Ionisation energy and minimum direct gap across films with (110) faces

Calculations with PBE in GPAW gave the ionisation energy and minimum direct gap listed here. The table holds 9 films with (110) faces. The atomic positions and cells were first relaxed with PBEsol.

\begin{tabular}{lrrrr}
\hline
crystal & crystal structure & film & ionisation energy (eV) & minimum direct gap (eV) \\
\hline
MgF2(110) & rutile & 13.1 Å & 8.9 & 6.1 \\
MgCdSe2(110) & I-42d & 8.5 Å & 6.1 & 2.1 \\
HfSnS4(110) & Imma & 5.1 Å & 6.0 & 1.2 \\
ZrHfO4(110) & I4\_1/a & 7.1 Å & 5.8 & 3.6 \\
GeSe2(110) & I-42d & 6.1 Å & 5.4 & 1.6 \\
ZnTe(110) & zinc blende & 10.7 Å & 5.1 & 1.8 \\
GeSnSeS(110) & Pmc2\_1 & 14.6 Å & 4.7 & 1.0 \\
SnSe(110) & rock salt & 8.4 Å & 4.5 & 0.7 \\
Li3Sb(110) & Fm-3m & 6.9 Å & 4.1 & 0.6 \\
\hline
\end{tabular}

Minimum direct gap and ionisation energy tend to go together. Where the minimum direct gap is larger, the ionisation energy is usually higher too. ZnTe(110) and HfSnS4(110) are one exception. The minimum direct gap of ZnTe(110) is larger (1.8 eV against 1.2 eV). But its ionisation energy is lower (5.1 eV against 6.0 eV). The largest minimum direct gap in the table belongs to MgF2(110). The smallest belongs to Li3Sb(110).